For 10 crystals of space group R-3 we calculated the density and volume per atom with rigid-ion Morse, using LAMMPS, and the results are collected in the table below. The column of mean atomic masses is derived from the formulas, not from the calculations.

```json
[
  {"crystal": "Ba2Zr7O16", "density (g/cm³)": 5.812, "mean atomic mass (u)": 46.77, "volume per atom (Å³)": 13.361},
  {"crystal": "Sr2Zr7O16", "density (g/cm³)": 5.437, "mean atomic mass (u)": 42.79, "volume per atom (Å³)": 13.069},
  {"crystal": "ZrMnO3", "density (g/cm³)": 5.081, "mean atomic mass (u)": 38.83, "volume per atom (Å³)": 12.690},
  {"crystal": "MgSnO3", "density (g/cm³)": 5.539, "mean atomic mass (u)": 38.20, "volume per atom (Å³)": 11.453},
  {"crystal": "ZrSn3O8", "density (g/cm³)": 7.088, "mean atomic mass (u)": 47.95, "volume per atom (Å³)": 11.233},
  {"crystal": "Sc4Ti3O12", "density (g/cm³)": 4.112, "mean atomic mass (u)": 27.13, "volume per atom (Å³)": 10.954},
  {"crystal": "MnGeO3", "density (g/cm³)": 5.536, "mean atomic mass (u)": 35.11, "volume per atom (Å³)": 10.532},
  {"crystal": "TiNiO3", "density (g/cm³)": 4.939, "mean atomic mass (u)": 30.91, "volume per atom (Å³)": 10.393},
  {"crystal": "MgGeO3", "density (g/cm³)": 4.849, "mean atomic mass (u)": 28.99, "volume per atom (Å³)": 9.925},
  {"crystal": "MgSiO3", "density (g/cm³)": 3.602, "mean atomic mass (u)": 20.08, "volume per atom (Å³)": 9.257}
]
```

The volume per atom and the mean atomic mass broadly rise together: a larger volume per atom usually comes with a higher mean atomic mass. A counterexample is Sr2Zr7O16, whose volume per atom (13.069 Å³) is larger than that of ZrSn3O8 (11.233 Å³) but whose mean atomic mass (42.79 u) is lower than the value for ZrSn3O8 (47.95 u).

The comparison of Sc4Ti3O12 and TiNiO3 does not fit the tendency either, since Sc4Ti3O12 has the larger volume per atom, 10.954 Å³ against 10.393 Å³, while its mean atomic mass is lower, 27.13 u against 30.91 u for TiNiO3. Ba2Zr7O16 stands out with the largest volume per atom, 13.361 Å³, whereas the smallest value, 9.257 Å³, is found for MgSiO3.